# Data brief: substitution energy and density of states near the Fermi level of selenium-doped crystals

Below are 12 selenium-doped crystals with their substitution energy and density of states near the Fermi level. All values were calculated with PBEsol using the unnamed plane-wave code.

<table>
<tr><th>crystal</th><th>crystal structure</th><th>defect</th><th>substitution energy (eV)</th><th>DOS within 0.4 eV of the Fermi level (states/eV per atom)</th></tr>
<tr><td>WN</td><td>WC type</td><td>Se-doped, cell of 36 atoms</td><td>4.327</td><td>0.503</td></tr>
<tr><td>In3SbTe2</td><td>Immm</td><td>Se-doped, cell of 30 atoms</td><td>-0.273</td><td>0.309</td></tr>
<tr><td>Re3SnTe4S4</td><td>R3m</td><td>Se-doped, cell of 48 atoms</td><td>0.391</td><td>0.407</td></tr>
<tr><td>HfP</td><td>P6_3/mmc</td><td>Se-doped, cell of 32 atoms</td><td>0.958</td><td>0.297</td></tr>
<tr><td>HfTaNb2S8</td><td>–</td><td>Se-doped, sheet, cell of 36 atoms</td><td>0.382</td><td>0.363</td></tr>
<tr><td>CaCdBiF</td><td>P4/nmm</td><td>Se-doped, cell of 32 atoms</td><td>-1.173</td><td>0.131</td></tr>
<tr><td>NbAsP</td><td>C2/m</td><td>Se-doped, cell of 36 atoms</td><td>0.096</td><td>0.186</td></tr>
<tr><td>GaInSb2</td><td>Cm</td><td>Se-doped, +2% biaxial strain in the (11-20) plane, cell of 36 atoms</td><td>-0.361</td><td>0.116</td></tr>
<tr><td>RbCd4As3</td><td>R-3m</td><td>Se-doped, cell of 32 atoms</td><td>-0.340</td><td>0.110</td></tr>
<tr><td>CaCuO2</td><td>P4/mmm</td><td>Se-doped, cell of 32 atoms</td><td>4.204</td><td>0.222</td></tr>
<tr><td>In2SbP</td><td>R3m</td><td>Se-doped, cell of 28 atoms</td><td>-0.639</td><td>0.151</td></tr>
<tr><td>Ta6C2N</td><td>P312</td><td>Se-doped, cell of 27 atoms</td><td>4.157</td><td>0.359</td></tr>
</table>

The substitution energy of Se-doped WN is the highest in the table, at 4.327 eV, and that of Se-doped CaCdBiF the lowest, at -1.173 eV. As a tendency, a higher density of states near the Fermi level goes with a higher substitution energy. Compare Se-doped HfTaNb2S8 with Se-doped CaCuO2: the density of states near the Fermi level is 0.363 states/eV per atom against 0.222 states/eV per atom, so higher for Se-doped HfTaNb2S8, while the substitution energy of Se-doped HfTaNb2S8 is lower, 0.382 eV against 4.204 eV. Similarly, Se-doped Re3SnTe4S4 has a higher density of states near the Fermi level than Se-doped Ta6C2N, at 0.407 states/eV per atom compared with 0.359 states/eV per atom, while its substitution energy is lower, at 0.391 eV compared with 4.157 eV. Se-doped HfTaNb2S8 and Se-doped Ta6C2N have nearly the same density of states near the Fermi level (0.363 states/eV per atom and 0.359 states/eV per atom) but clearly different substitution energy: 0.382 eV against 4.157 eV. Splitting the table, the 3 crystals that contain indium give a mean substitution energy of -0.424 eV, and the rest give 1.445 eV.